# Table of band gap and formation energy for crystals that contain sulfur

This table contains 9 crystals that contain sulfur with their band gap and formation energy, calculated with PBEsol in VASP.

```
crystal       structure  band gap (eV)  formation energy (eV/atom)
GeS2           P4_12_12           1.68                      −0.283
NaLiS3           Cmc2_1           0.94                      −0.726
ZrHfS4           P2_1/m           0.83                      −1.582
Zn2Cd4Se5S         P3m1           0.60                      −0.582
Al8C4SO3            R3m           0.00                      −0.887
NbPS               Immm           0.00                      −0.948
CdAg2SnSe2S2       Ama2           0.00                      −0.234
GaInAu2S4        P222_1           0.00                      −0.327
Pt3TeSe3S2           R3           0.00                      −0.394
```

The largest value of formation energy belongs to CdAg2SnSe2S2 (−0.234 eV/atom), the smallest to ZrHfS4 (−1.582 eV/atom). There is no evident relation between band gap and formation energy among these crystals. The 3 crystals that contain selenium have a mean formation energy of −0.403 eV/atom. For the others, the mean is −0.792 eV/atom.